### Maximum zone-centre phonon frequency without LO shift, band gap, minimum optical phonon frequency and mean nearest-neighbour distance, crystals that contain germanium

Calculated maximum zone-centre phonon frequency without LO shift, band gap, minimum optical phonon frequency and mean nearest-neighbour distance for 13 crystals that contain germanium. Method rVV10, program unnamed.

```
crystal       structure  max. phonon at Γ, no LO shift (cm⁻¹)  band gap (eV)  min. optical phonon at Γ (cm⁻¹)  mean nearest-neighbour distance (Å)
GeSnSe4           P-3m1                                 244.0           0.00                             25.0                                2.718
In3GeBiTe7         P3m1                                 141.8           0.00                            -57.5                                3.020
TiGeSe4            P2/m                                 262.3           0.00                            -46.8                                2.593
Ni3Ge        Cu3Au type                                 278.0           0.00                            156.8                                2.545
Ge2Bi2Te5         P-3m1                                 169.3           0.00                             29.3                                3.028
In2GeSb2Te7        P3m1                                 156.0           0.00                            -32.7                                3.026
GeBi3SbSe7         P3m1                                 183.8           0.16                            -26.5                                2.907
GeBi2Se4            R3m                                 188.4           0.24                             31.4                                2.869
GeSb2Te3Se          R3m                                 166.3           0.33                             37.2                                2.972
SiGe               P3m1                                 458.9           0.49                             64.2                                2.417
SiGeS4           I4_1/a                                 559.5           0.76                             42.4                                2.188
ScGe2SbS5          P3m1                                 313.2           0.83                            -41.7                                2.657
Ge4NClF4             Cm                                 684.5           2.50                             11.2                                1.997
```

In most rows a higher maximum zone-centre phonon frequency without LO shift goes with a larger band gap. Counterexample: maximum zone-centre phonon frequency without LO shift of Ni3Ge is higher than that of GeSb2Te3Se (278.0 cm⁻¹, 166.3 cm⁻¹), yet the band gap of Ni3Ge is smaller (0.00 eV, 0.33 eV). Convention for the table: imaginary phonon frequencies are given with a negative sign. Their presence indicates that the structure is not stable in this form.